Given below are electron affinity, mean nearest-neighbour distance and minimum direct gap of 8 films that contain arsenic, as calculated with PBEsol using SIESTA.

| crystal | crystal structure | film | electron affinity (eV) | mean nearest-neighbour distance (Å) | minimum direct gap (eV) |
|---|---|---|---|---|---|
| BaZn2As2(101) | I4/mmm | 7.8 Å | 3.7 | 2.6519 | 0.8 |
| CaZn2SbAs(11-20) | P3m1 | 6.4 Å | 3.2 | 2.6223 | 0.9 |
| GaInBiAs(11-20) | P3m1 | 8.7 Å | 3.8 | 2.5803 | 0.7 |
| GaInSbAs(11-20) | R3m | 4.4 Å | 3.6 | 2.5469 | 1.6 |
| Ga2InSbAs2(11-20) | P3m1 | 4.3 Å | 3.6 | 2.5052 | 1.6 |
| GaAs(10-10) | wurtzite | 6.9 Å | 3.8 | 2.4286 | 1.3 |
| ZnGeAs2(110) | I-42d | 4.1 Å | 4.4 | 2.3967 | 1.1 |
| CsAsF6(11-20) | R-3 | 7.4 Å | 4.3 | 1.9455 | 4.9 |

A tendency is seen: as the electron affinity rises, the mean nearest-neighbour distance mostly falls. Against this trend, the mean nearest-neighbour distance of GaInBiAs(11-20) (2.5803 Å) is larger than that of Ga2InSbAs2(11-20) (2.5052 Å), even though the electron affinity of GaInBiAs(11-20) (3.8 eV) is larger than that of Ga2InSbAs2(11-20) (3.6 eV).

At 4.4 eV, the electron affinity of ZnGeAs2(110) is the largest in the table. The smallest is that of CaZn2SbAs(11-20), at 3.2 eV. A mean electron affinity of 3.5 eV is found for the 3 crystals that contain antimony, against 4.0 eV for the rest.